The table lists elastic constant C44 and product of resistivity and mean free path for 15 crystals of space group P4mm. All values were calculated with PBEsol in VASP 6.6.1.

| crystal | C44 (GPa) | resistivity × mean free path (×10⁻¹⁶ Ω m²) |
|---|---|---|
| TiTaW2 | 74 | 5.69 |
| NbPtIrRu | 103 | 9.48 |
| AlCuIrRu | 183 | 9.65 |
| TiTaRe2 | 122 | 9.94 |
| Nb2Cr2CN | 127 | 10.03 |
| TiAlCoPt | 64 | 10.16 |
| TiAlCoCu | 101 | 10.94 |
| TaAlCoCu | 131 | 11.67 |
| Ta2Si3Ge | 187 | 13.22 |
| TiAlCoRh | 89 | 14.67 |
| Al3CoNiRu | 126 | 15.46 |
| TiNbPtRu | 86 | 18.34 |
| Al3PtRhRu | 111 | 20.06 |
| NbCuPtRu | 89 | 26.44 |
| W2Si3Ge | 197 | 44.88 |

Product of resistivity and mean free path and elastic constant C44 show no clear relation in this table. The mean elastic constant C44 is 89 GPa for the 6 crystals that contain titanium, and 139 GPa for the rest. No crystal in the table exceeds W2Si3Ge in elastic constant C44, at 197 GPa. None falls below TiAlCoPt, at 64 GPa.

A calculation like this says nothing about synthesis. Some of these crystals exist only on paper.